For 16 sheets that contain chlorine, the table gives the minimum direct gap, ionisation energy and electron affinity as calculated with PBE+D3(BJ). The calculations were run in GPAW.

| crystal | form | minimum direct gap (eV) | ionisation energy (eV) | electron affinity (eV) |
|---|---|---|---|---|
| Al2PCl | 2 layers | 1.82 | 5.71 | 5.0 |
| Al2Cu2Bi2S3Cl8 | 2 layers | 1.29 | 6.21 | 4.9 |
| ZrHfN2Cl2 | 2 layers | 2.33 | 6.58 | 4.5 |
| CuTe2Cl | 2 layers | 0.69 | 5.03 | 4.4 |
| CdCl2 | 5 layers | 3.59 | 7.93 | 4.4 |
| Cd2I3Cl | 3 layers | 2.02 | 6.30 | 4.3 |
| HfCdCl6 | single layer | 3.75 | 7.96 | 4.3 |
| Ga2Te2ICl | 2 layers | 1.67 | 5.69 | 4.1 |
| CdBiClO2 | 2 layers | 3.05 | 7.07 | 4.1 |
| NbS2Cl2 | single layer | 1.64 | 5.64 | 4.0 |
| Bi2PICl2 | single layer | 1.31 | 5.12 | 3.9 |
| MgCdCl4 | 3 layers | 4.01 | 7.87 | 3.9 |
| ZrCl2 | 3 layers | 1.50 | 3.95 | 3.1 |
| CaMg2Cl6 | single layer | 5.56 | 8.22 | 2.7 |
| MgCl2 | 4 layers | 5.75 | 8.06 | 2.3 |
| AlCl3 | 5 layers | 5.40 | 7.41 | 2.1 |

Looking down the columns, the crystals with the larger minimum direct gap usually also have the higher ionisation energy. This does not hold for NbS2Cl2 and Al2Cu2Bi2S3Cl8. Although NbS2Cl2 has a larger minimum direct gap, 1.64 eV against 1.29 eV, its ionisation energy of 5.64 eV is lower than the 6.21 eV of Al2Cu2Bi2S3Cl8.

The smallest minimum direct gap belongs to CuTe2Cl, at 0.69 eV. The largest belongs to MgCl2, at 5.75 eV. If you separate the 3 crystals that contain magnesium from the others, the mean minimum direct gap comes to 5.11 eV for them and 2.31 eV for the rest.